Summary of minimum optical phonon frequency, transverse speed of sound and elastic constant C44 in crystals of space group P-6m2

For 14 crystals of space group P-6m2, minimum optical phonon frequency, transverse speed of sound and elastic constant C44 were calculated with PET-OMat-S in UPET and are tabulated below.

\begin{tabular}{lrrr}
\hline
crystal & min. optical phonon at Γ (cm⁻¹) & transverse speed of sound (km/s) & C44 (GPa) \\
\hline
TaV2N3 & 165 & 4.96 & 201.24 \\
HfTi3AlN3 & 49 & 4.37 & 138.14 \\
Ti3SeS2 & 150 & 4.28 & 128.80 \\
Ta5MoN6 & 63 & 3.84 & 174.11 \\
Ta2Nb3P5 & 83 & 3.81 & 182.10 \\
Ti4SiGe & 149 & 3.77 & 75.26 \\
AlGaIn2O6 & 86 & 3.65 & 97.08 \\
Fe7Ru & 134 & 3.58 & 107.68 \\
TaCo6W & 99 & 3.13 & 109.20 \\
LaAlGa & 80 & 3.02 & 54.43 \\
NaScNi4Si2 & 71 & 2.90 & 26.25 \\
MgNi4Ge & -84 & 2.25 & 16.01 \\
Sc2Te2Se & 52 & 1.92 & 13.94 \\
InNi4Ge & -55 & 1.89 & 17.11 \\
\hline
\end{tabular}

Where the elastic constant C44 is higher, the transverse speed of sound is usually higher too. One case against the tendency is TaCo6W versus Ti4SiGe: elastic constant C44 109.20 GPa against 75.26 GPa, but transverse speed of sound 3.13 km/s against 3.77 km/s, so the transverse speed of sound of TaCo6W is lower.

Likewise, Ta2Nb3P5 has a higher elastic constant C44 than HfTi3AlN3 (182.10 GPa versus 138.14 GPa) but a lower transverse speed of sound (3.81 km/s versus 4.37 km/s). Mean elastic constant C44: 166.66 GPa for the 4 crystals that contain tantalum, 67.47 GPa for the others. Of all entries, TaV2N3 has the highest elastic constant C44, at 201.24 GPa, and Sc2Te2Se the lowest, at 13.94 GPa.

Negative frequencies in the table denote imaginary modes, so the structure is not stable in this form.